The table lists the maximum atomic spin moments of 8 crystals of four elements, calculated with LDA in FLEUR. The crystal structures had been relaxed with PBEsol before these calculations. The mean atomic mass needs no calculation, since it follows from each formula.

```
crystal      structure  mean atomic mass (u)  max. spin moment of an atom (μB)
Fe3Co2Ni6Pt         Pm                    69                             2.584
TiCoNiIr          Pmmm                    89                             0.231
Al4CoNiPt2        I4mm                    77                             0.000
NbCoNiIr          Pmmm                   101                             0.000
LaCeCo2Si2        P4mm                    76                             0.000
CeRuPO          P4/nmm                    72                             0.368
MnFe2Ni5Pd4       Pmm2                    74                             3.208
ZrFe6Si3Ge3       P3m1                    56                             1.146
```

Averaged over the 3 crystals that contain iron, the maximum atomic spin moment is 2.313 μB. For the remaining crystals it is 0.120 μB. For most crystals, the higher the mean atomic mass, the smaller the maximum atomic spin moment. The trend does not always hold. TiCoNiIr has a higher mean atomic mass than LaCeCo2Si2 (89 u against 76 u), yet its maximum atomic spin moment is larger: 0.231 μB compared with 0.000 μB.